## Calculated band gap and electron affinity of films that contain mercury

Listed here are 11 films that contain mercury together with their band gap and electron affinity. All values were obtained from PBEsol calculations carried out in VASP.

| crystal | crystal structure | film | band gap (eV) | electron affinity (eV) |
|---|---|---|---|---|
| ZnHgTeSe(11-20) | R3m | 4.3 Å | 1.600 | 3.781 |
| ZnHgSeS(11-20) | P3m1 | 4.1 Å | 2.094 | 3.851 |
| HgCdTe2(100) | Pmn2_1 | 6.9 Å | 1.433 | 3.876 |
| HgZnTe2(11-20) | R3m | 8.9 Å | 1.087 | 4.000 |
| Hg5Te2Se2S(11-20) | R3m | 4.4 Å | 1.199 | 4.010 |
| ZnHg4Te5(11-20) | R3m | 6.8 Å | 0.894 | 4.073 |
| ZnCd2HgO4(11-20) | P3m1 | 3.5 Å | 1.298 | 4.199 |
| Cd3HgTe3Se(11-20) | R3m | 11.3 Å | 0.976 | 4.247 |
| Cd4HgTe5(100) | I-4 | 20.5 Å | 0.631 | 4.482 |
| MgHg4S5(100) | I-4m2 | 6.2 Å | 0.844 | 4.596 |
| HgS(110) | zinc blende | 6.2 Å | 0.855 | 4.671 |

There is a general tendency for the electron affinity to be smaller when the band gap is larger. Against this tendency, the electron affinity of ZnCd2HgO4(11-20) is larger than that of HgZnTe2(11-20), 4.199 eV as opposed to 4.000 eV, even though ZnCd2HgO4(11-20) has the larger band gap of the two (1.298 eV as opposed to 1.087 eV). Similarly, HgS(110) has a larger band gap than Cd4HgTe5(100) (0.855 eV and 0.631 eV, respectively), whereas its electron affinity is larger, at 4.671 eV against 4.482 eV for Cd4HgTe5(100). Values of the electron affinity extend from 4.671 eV in the case of HgS(110) to 3.781 eV in the case of ZnHgTeSe(11-20).